For 9 crystals that contain cobalt, the maximum atomic spin moments given below were obtained from r2SCAN+rVV10 calculations performed with the unnamed plane-wave code. These calculations were performed on structures relaxed earlier with r2SCAN. The mean atomic mass listed in the table follows from the composition and requires no calculation.

| crystal | structure | mean atomic mass (u) | max. spin moment of an atom (μB) |
|---|---|---|---|
| Li4Co3OF8 | Cm | 23.3 | 2.63 |
| CoF2 | P4_2/mnm | 32.3 | 2.59 |
| CsLiCoF4 | P4/mmm | 39.3 | 2.52 |
| AlCo2Si | P2_1 | 43.2 | 0.65 |
| FeCo8Ni3 | P-31m | 58.6 | 2.84 |
| Co3Rh2Ir | Cm | 95.8 | 2.16 |
| Co6PtRh4Ir | P1 | 96.0 | 2.20 |
| Co3PtRh2 | Cm | 96.3 | 2.20 |
| FeCoNi4Pt3 | Cm | 103.9 | 3.27 |

A comparison of the maximum atomic spin moment with the mean atomic mass reveals no clear trend for the crystals listed. The maximum atomic spin moment is largest for FeCoNi4Pt3 (3.27 μB) and smallest for AlCo2Si (0.65 μB).

These results do not imply that all of the crystals can be prepared. Calculations of this kind are silent on that question, and some of the structures are hypothetical.